Table of elastic constant C44, longitudinal speed of sound and transverse speed of sound for crystals of three elements

Below are elastic constant C44, longitudinal speed of sound and transverse speed of sound of 9 crystals of three elements. All values were calculated with SevenNet-l3i5 in SevenNet.

<table>
<tr><th>crystal</th><th>C44 (GPa)</th><th>longitudinal speed of sound (km/s)</th><th>transverse speed of sound (km/s)</th></tr>
<tr><td>AgHF2 (R-3m)</td><td>4.3</td><td>3.4</td><td>1.066</td></tr>
<tr><td>SrZrI2 (P-3m1)</td><td>29.3</td><td>3.5</td><td>1.970</td></tr>
<tr><td>RbSnF3 (cubic perovskite)</td><td>10.7</td><td>4.0</td><td>2.034</td></tr>
<tr><td>GaCuS2 (P3m1)</td><td>20.6</td><td>4.9</td><td>2.452</td></tr>
<tr><td>Ge2SnS3 (P-3m1)</td><td>44.5</td><td>4.6</td><td>2.518</td></tr>
<tr><td>MgSnP2 (P3m1)</td><td>19.1</td><td>4.9</td><td>2.545</td></tr>
<tr><td>TaAl10W (P312)</td><td>44.8</td><td>5.6</td><td>2.644</td></tr>
<tr><td>CdSiN2 (P3m1)</td><td>44.3</td><td>6.1</td><td>3.135</td></tr>
<tr><td>Zr3Hf2O10 (R-3m)</td><td>146.5</td><td>6.9</td><td>3.553</td></tr>
</table>

A higher longitudinal speed of sound generally goes with a higher transverse speed of sound here, though not in every case. One exception: the longitudinal speed of sound of GaCuS2 is higher than that of Ge2SnS3, 4.9 km/s against 4.6 km/s, yet its transverse speed of sound, 2.452 km/s, is lower than 2.518 km/s. Longitudinal speed of sound is highest for Zr3Hf2O10 (6.9 km/s) and lowest for AgHF2 (3.4 km/s).